# Results for crystals of space group R-3c: minimum direct gap, formation energy and mean nearest-neighbour distance

The table lists minimum direct gap, formation energy and mean nearest-neighbour distance for 9 crystals of space group R-3c. We compute all values with r2SCAN in VASP.

\begin{tabular}{lrrr}
\hline
crystal & minimum direct gap (eV) & formation energy (eV/atom) & mean nearest-neighbour distance (Å) \\
\hline
Mg4PdO6 & 2.49 & -2.1088 & 2.004 \\
LuBO3 & 6.08 & -3.3529 & 1.552 \\
GaInO3 & 2.14 & -1.8750 & 1.998 \\
MgCO3 & 6.31 & -2.2500 & 1.450 \\
Sc2O3 & 4.87 & -3.8552 & 2.072 \\
ZnCO3 & 5.26 & -1.5993 & 1.454 \\
Cs6Br4O & 2.27 & -1.8768 & 3.174 \\
Rb6Br4O & 1.99 & -1.8366 & 3.006 \\
K6Br4O & 2.18 & -1.8458 & 2.859 \\
\hline
\end{tabular}

- The mean nearest-neighbour distance and the minimum direct gap tend to move in opposite directions: a larger mean nearest-neighbour distance usually comes with a smaller minimum direct gap.
- Sc2O3 and GaInO3 do not fit the tendency. With the larger mean nearest-neighbour distance (2.072 Å against 1.998 Å), Sc2O3 still has the larger minimum direct gap (4.87 eV against 2.14 eV).
- Replacing one element by the next heavier member of its group raises the mean nearest-neighbour distance each time: K6Br4O 2.859 Å, Rb6Br4O 3.006 Å, Cs6Br4O 3.174 Å.